The table below lists the density and mean nearest-neighbour distance of 10 crystals of space group I4/m, calculated at the r2SCAN level with the unnamed code. The mean atomic mass column comes from the formula alone and involves no calculation.

| crystal | density (g/cm³) | mean atomic mass (u) | mean nearest-neighbour distance (Å) |
|---|---|---|---|
| Ta4Nb | 15.01 | 163 | 2.8401 |
| CdSn4Se5 | 6.13 | 98 | 2.8776 |
| LaTaPb2O6 | 8.95 | 83 | 2.1584 |
| Sc5GeTe4 | 5.42 | 81 | 2.7739 |
| Ba4CdO5 | 6.32 | 74 | 2.5429 |
| Y4HfN5 | 7.23 | 60 | 2.3359 |
| Sr2MgReS6 | 4.43 | 58 | 2.5095 |
| Sr2TaGaO6 | 7.07 | 52 | 2.1113 |
| Sr2GaSbO6 | 6.30 | 46 | 2.1027 |
| V5S4 | 5.04 | 43 | 2.3390 |

There is a general tendency for the mean atomic mass to be higher where the mean nearest-neighbour distance is larger. Compare Sr2MgReS6 with LaTaPb2O6: mean nearest-neighbour distance 2.5095 Å against 2.1584 Å, mean atomic mass 58 u against 83 u. Here the larger mean nearest-neighbour distance comes with a lower mean atomic mass, contrary to the tendency.

The calculations do not indicate which of these crystals can be made. Some have so far been described only on paper.